Crystals of four elements: volume per atom and formation energy

For 8 crystals of four elements we calculated the volume per atom and formation energy with LDA in VASP, and the results are gathered in the table below. The mean atomic mass in the table was not calculated but simply worked out from each formula.

```
crystal	structure	mean atomic mass (u)	volume per atom (Å³)	formation energy (eV/atom)
FeNi4PdPt2	Pmmm	98.4	12.0	-0.078
BaNbAg2Sb4	P4mm	116.6	24.2	-0.231
AlGaAg2Te4	I-4	102.9	29.1	-0.251
ZnHg2SeS2	Cm	101.6	23.6	-0.410
PdIrRuSi6	P3m1	63.1	15.1	-0.418
AlGaNi12Si2	I4/mmm	53.6	10.4	-0.478
Nb2VMoSi8	P4/mmm	46.4	13.5	-0.530
Ti2Ni2SiGe	Pmn2_1	52.3	12.8	-0.849
```

FeNi4PdPt2 shows the highest formation energy in this set, -0.078 eV/atom, and Ti2Ni2SiGe the lowest, -0.849 eV/atom. The formation energy and the mean atomic mass broadly move together here, with a higher formation energy typically paired with a higher mean atomic mass. The tendency does not hold for FeNi4PdPt2 and AlGaAg2Te4. Although the formation energy of FeNi4PdPt2 is higher (-0.078 eV/atom against -0.251 eV/atom), its mean atomic mass is lower than that of AlGaAg2Te4 (98.4 u against 102.9 u). ZnHg2SeS2 and PdIrRuSi6 match closely in formation energy (-0.410 eV/atom versus -0.418 eV/atom) but are well apart in mean atomic mass, where ZnHg2SeS2 has 101.6 u and PdIrRuSi6 has 63.1 u.